Results for crystals of space group Pmm2 that contain carbon: formation energy, lattice parameter a and minimum optical phonon frequency

The following table summarises formation energy, lattice parameter a and minimum optical phonon frequency for 13 crystals of space group Pmm2 that contain carbon. The values were computed in VASP at the PBEsol level.

| crystal | formation energy (eV/atom) | a (Å) | min. optical phonon at Γ (cm⁻¹) |
|---|---|---|---|
| CdGeCS | 0.29 | 3.352 | 92.5 |
| VWC2 | −0.16 | 2.759 | 211.0 |
| GeSn2C | 0.60 | 3.297 | 75.7 |
| ZnGeCS | 0.12 | 3.332 | 129.9 |
| BAsC2 | 0.61 | 2.930 | 335.0 |
| ZrSiC2 | 0.36 | 2.624 | 161.1 |
| NbMoSiC | −0.15 | 2.837 | 114.0 |
| TaWCN | −0.76 | 2.848 | 172.0 |
| MgGeCS | −0.05 | 3.336 | 136.5 |
| AlC2N | 0.34 | 2.693 | −716.1 |
| NbCrSiC | −0.09 | 2.708 | 119.7 |
| CaGeCS | −0.10 | 3.374 | 82.8 |
| Si2GeC | 0.37 | 3.411 | 150.2 |

A clear connection between the lattice parameter a and the minimum optical phonon frequency is not apparent in these data. Values of the minimum optical phonon frequency range from −716.1 cm⁻¹ for AlC2N to 335.0 cm⁻¹ for BAsC2.

A negative value in the phonon frequency table is to be read as an imaginary frequency. It shows that the structure cannot be regarded as stable in this form. It should be kept in mind that some of these crystals are known only from calculations. Whether all of them can be made is not shown here.